For 10 crystals that contain rubidium, the density, volume per atom and band gap were calculated with LDA in VASP 6.6.1. The results are given below. The mean atomic mass is not a calculated result but follows directly from the formula. Compared with measurement, LDA usually gives slightly smaller volumes and correspondingly slightly higher densities.

| crystal | structure | density (g/cm³) | mean atomic mass (u) | volume per atom (Å³) | band gap (eV) |
|---|---|---|---|---|---|
| RbCl | CsCl type | 3.69 | 60.5 | 27.2 | 5.1 |
| RbCl | rock salt | 3.09 | 60.5 | 32.5 | 4.8 |
| RbBr | CsCl type | 4.38 | 82.7 | 31.3 | 4.1 |
| RbH | rock salt | 2.96 | 43.2 | 24.3 | 2.4 |
| Rb3ClO | Pm-3m | 3.47 | 61.6 | 29.4 | 0.3 |
| RbSr3 | Fm-3m | 2.79 | 87.1 | 51.8 | 0.0 |
| CsRbCl3 | cubic perovskite | 2.92 | 64.9 | 37.0 | 0.0 |
| RbGe | wurtzite | 4.36 | 79.0 | 30.1 | 0.0 |
| Rb3Sr | Fm-3m | 2.07 | 86.0 | 68.8 | 0.0 |
| RbBi | CsCl type | 6.69 | 147.2 | 36.5 | 0.0 |

In general, a larger band gap goes with a lower mean atomic mass in this table. The tendency does not hold for RbBr and Rb3ClO. Although RbBr has a larger band gap (4.1 eV against 0.3 eV), its mean atomic mass is higher (82.7 u against 61.6 u).